Computed minimum direct gap and ionisation energy for a set of films that contain fluorine

Calculated values (PBEsol, VASP 6.6.1) of the minimum direct gap and ionisation energy are tabulated for 15 films that contain fluorine.

```
crystal,crystal structure,film,minimum direct gap (eV),ionisation energy (eV)
Sr2Ca2H7F(010),–,"14 Å, F at the surface",2.741,3.80
NaTlF2(11-20),R-3m,5.2 Å,2.474,4.87
K3Ca3Se2C3O7F3(11-20),–,"8 Å, Se at the surface",2.873,5.08
SnF2(001),P4_12_12,10.3 Å,2.825,5.45
AgHF2(11-20),R-3m,9.2 Å,1.709,5.81
KF(001),rock salt,10.6 Å,5.337,6.04
SrPbF4(11-20),R-3m,8.3 Å,4.845,6.21
Cs3H3Br2F4(100),–,"9 Å, Br at the surface",4.029,6.29
PbF2(111),fluorite,13.6 Å,4.264,6.55
CsHClF(010),Ima2,3.4 Å,5.066,6.56
CaCdF4(11-20),R-3m,3.8 Å,4.470,7.47
Cs2SnF6(11-20),P-3m1,6.3 Å,5.483,7.71
SrF2(111),fluorite,6.7 Å,6.496,7.72
Li2TiF6(001),P4_2/mnm,4.5 Å,4.865,8.40
LiInF4(010),Pbcn,11.7 Å,3.238,9.31
```

The minimum direct gap of SrF2(111), 6.496 eV, is the largest minimum direct gap in the table. At the other end stands AgHF2(11-20) with 1.709 eV. The ionisation energy and the minimum direct gap tend to increase together. An exception is LiInF4(010): its ionisation energy is higher than that of KF(001) (9.31 eV against 6.04 eV), yet its minimum direct gap is smaller (3.238 eV against 5.337 eV).